Below are the mean nearest-neighbour distance, formation energy, minimum optical phonon frequency and density of 11 crystals that contain nitrogen. All values were calculated with PET-MAD-S 1.6 in UPET.

```
crystal    structure  mean nearest-neighbour distance (Å)  formation energy (eV/atom)  min. optical phonon at Γ (cm⁻¹)  density (g/cm³)
Al4GaBN6          Cm                                 1.79                     −1.2604                           −216.7            3.847
AlB6Sb3N4         Cm                                 1.82                     −0.3403                            −77.8            4.994
B3SbAsN         P3m1                                 1.87                      0.3785                           −139.5            5.305
Sc4AlBN6        P3m1                                 1.91                     −1.4689                           −287.7            3.346
Hf2GeN4           Pm                                 1.94                     −1.1534                            −87.9            7.731
In4BAs2N3        R3m                                 2.11                      0.2591                           −371.8            6.043
W2MoN3         P-6m2                                 2.17                     −0.2812                             66.1           13.838
NbMo3C2N2       P3m1                                 2.17                     −0.4169                            103.6            8.567
ZrHf2NbN4       Cmmm                                 2.26                     −1.7419                            −97.1           10.722
ZrHf2C2N        P3m1                                 2.29                     −1.4515                            105.0           10.846
La2MoGeN4      P-6m2                                 2.35                     −0.4781                            −38.3            7.371
```

The minimum optical phonon frequency ranges from −371.8 cm⁻¹ for In4BAs2N3 to 105.0 cm⁻¹ for ZrHf2C2N. The density and the minimum optical phonon frequency tend to rise together: a higher density usually goes with a higher minimum optical phonon frequency. ZrHf2NbN4 and La2MoGeN4 break the pattern. The density is 10.722 g/cm³ for ZrHf2NbN4 and 7.371 g/cm³ for La2MoGeN4, yet the minimum optical phonon frequency of ZrHf2NbN4, −97.1 cm⁻¹, is lower than the −38.3 cm⁻¹ of La2MoGeN4. The density is almost equal for ZrHf2NbN4 and ZrHf2C2N, at 10.722 g/cm³ and 10.846 g/cm³, while the minimum optical phonon frequency differs clearly, at −97.1 cm⁻¹ and 105.0 cm⁻¹. The 5 crystals that contain boron have a mean minimum optical phonon frequency of −218.7 cm⁻¹, while the others have one of 8.6 cm⁻¹. The phonon frequencies are listed in the table, where imaginary frequencies are written as negative numbers. Any such value means the structure is not stable in this form.